## Current results on band gaps for crystals of three elements

The table below lists the band gaps I have calculated so far for 13 crystals of three elements, using r2SCAN0 in the unnamed code. The starting point was a set of structures relaxed earlier with PBEsol. The mean atomic mass column is taken from the formulas and not from any of the runs.

```
crystal           mean atomic mass (u)  band gap (eV)
Hf3TiO8 (P-4m2)                     59            4.9
Ce3ZrO8 (C2/c)                      53            4.6
HfTiO4 (I4_1/a)                     48            6.0
HfTiO4 (Pmc2_1)                     48            5.5
HfSiO4 (Cmc2_1)                     45            7.4
SiGeO4 (P2_1)                       27            7.5
GaPO4 (I-4)                         27            7.9
KClO3 (P2_1/m)                      25            8.2
Na2TiO3 (C2/c)                      24            6.1
Na3VO4 (I-42m)                      23            6.6
Li3AsO4 (Pmn2_1)                    20            7.4
BPO4 (I-4)                          18           10.6
Li3PO4 (Pmn2_1)                     14            9.1
```

The band gap ranges from 4.6 eV for Ce3ZrO8 to 10.6 eV for BPO4. On the whole, a lower mean atomic mass is mostly found in the crystals whose band gap is larger.

The trend fails for GaPO4 and Na3VO4. GaPO4 leads in band gap, 7.9 eV to 6.6 eV, and yet its mean atomic mass of 27 u is higher than the 23 u of Na3VO4. I split the table: the mean band gap is 9.2 eV for the 3 crystals that contain phosphorus and 6.4 eV for the remaining ones.